**Crystals that contain cadmium compared by band gaps**

Tabulated are calculated band gaps (SCAN, VASP 6.6.1) for 8 crystals that contain cadmium. The underlying crystal structures were obtained by relaxation with PBEsol. The mean atomic mass requires no calculation beyond the formula.

```
crystal           band gap (eV)  mean atomic mass (u)
MgCdC2O6 (R-3)              4.4                    26
Na4ZnCdS4 (I222)            2.6                    40
Zn2CdSnO4 (Pm)              1.4                    53
Cd4HgS5 (Cm)                1.1                    81
Cd2Sb2O7 (Fd-3m)            1.0                    53
Cd3Pd3Sb2 (Pm)              0.0                   113
InCd2 (I4/mmm)              0.0                   113
CdAu2Sn (F-43m)             0.0                   156
```

The 3 crystals that contain oxygen have a mean band gap of 2.3 eV, against 0.7 eV for the rest. Crystals with a higher mean atomic mass mostly have a smaller band gap. An exception is Cd4HgS5: its mean atomic mass is higher than that of Cd2Sb2O7 (81 u against 53 u), yet its band gap is larger (1.1 eV against 1.0 eV).

Some of these crystals exist only on paper, and calculations of this kind do not show whether all can be made.